Here are 16 crystals of space group P3m1 that contain phosphorus, each with its estimated Vickers hardness and lattice parameter a as calculated with PET-MAD-S 1.6 in UPET.

<table>
<tr><th>crystal</th><th>estimated Vickers hardness (GPa)</th><th>a (Å)</th></tr>
<tr><td>GaInB2Sb2P2</td><td>7.46</td><td>3.82</td></tr>
<tr><td>Al2InSbP2</td><td>4.56</td><td>4.13</td></tr>
<tr><td>Al2InAsP2</td><td>5.55</td><td>4.02</td></tr>
<tr><td>AlGa2AsP2</td><td>6.84</td><td>3.91</td></tr>
<tr><td>Ga6Sb3AsP2</td><td>5.55</td><td>4.12</td></tr>
<tr><td>Al4PN3</td><td>12.09</td><td>3.24</td></tr>
<tr><td>Al3PN2</td><td>11.42</td><td>3.29</td></tr>
<tr><td>B3SbAsP</td><td>16.51</td><td>3.44</td></tr>
<tr><td>In4AsP3</td><td>4.34</td><td>4.20</td></tr>
<tr><td>Al3As2P</td><td>6.35</td><td>3.97</td></tr>
<tr><td>Al5In3P8</td><td>5.97</td><td>3.98</td></tr>
<tr><td>Ga3SbAsP</td><td>5.80</td><td>4.06</td></tr>
<tr><td>Ga5InP6</td><td>6.84</td><td>3.90</td></tr>
<tr><td>Ga3P2N</td><td>8.78</td><td>3.64</td></tr>
<tr><td>Al5BP2N4</td><td>14.14</td><td>3.21</td></tr>
<tr><td>Al4Sb2AsP</td><td>5.06</td><td>4.14</td></tr>
</table>

On the whole, the estimated Vickers hardness drops as the lattice parameter a rises, though not in every case. Compare B3SbAsP and Al4PN3. The lattice parameter a is 3.44 Å for B3SbAsP and 3.24 Å for Al4PN3, so B3SbAsP has the larger lattice parameter a. Still, its estimated Vickers hardness of 16.51 GPa is higher than the 12.09 GPa of Al4PN3.